# Calculated shear modulus and elastic constant C33 of crystals that contain vanadium

For 17 crystals that contain vanadium, the shear modulus and elastic constant C33 listed here were obtained from calculations with PET-OMat-S, carried out in UPET.

```
crystal	shear modulus (GPa)	C33 (GPa)
VMoN2 (P-6m2)	195.46	752.73
NbV4C5 (I4/mmm)	186.41	563.64
TaV2C3 (P-62c)	149.33	724.84
VSi2 (P6_422)	134.36	406.31
Hf2TiVN4 (P4mm)	133.52	461.05
VGeO4 (I4_1md)	118.10	423.54
V2AlN (P6_3/mmc)	108.17	307.95
Sr2ZrVO6 (P4/mmm)	94.43	327.61
V3C2F (P-4m2)	89.80	306.91
TaVO4 (P-42_1m)	87.40	377.57
VAlSb (P3_112)	84.00	256.23
V2Cu3Ir3 (P-4m2)	81.43	317.42
VGaSb (P3_112)	73.58	248.26
ZrVSiC (R3m)	47.79	256.09
ZrV2Co2 (I4/mmm)	34.95	204.78
VSnPbC (P3m1)	28.22	122.72
VGaGeC (R3m)	24.08	176.54
```

Of the crystals in the table, VMoN2 has the highest elastic constant C33, at 752.73 GPa, and VSnPbC the lowest, at 122.72 GPa. Crystals with a higher shear modulus tend, on the whole, to have a higher elastic constant C33 as well. The tendency does not hold for V2AlN and TaVO4. With a shear modulus of 108.17 GPa, V2AlN lies above TaVO4 at 87.40 GPa, yet the elastic constant C33 of V2AlN is lower, with 307.95 GPa against 377.57 GPa. Another departure concerns V3C2F and V2Cu3Ir3. Although V3C2F possesses the higher shear modulus of the two, 89.80 GPa as opposed to 81.43 GPa, its elastic constant C33 of 306.91 GPa is lower than that of V2Cu3Ir3, which is 317.42 GPa. A mean elastic constant C33 of 507.24 GPa is found for the 3 crystals that contain nitrogen, and one of 336.60 GPa for all other crystals in the table.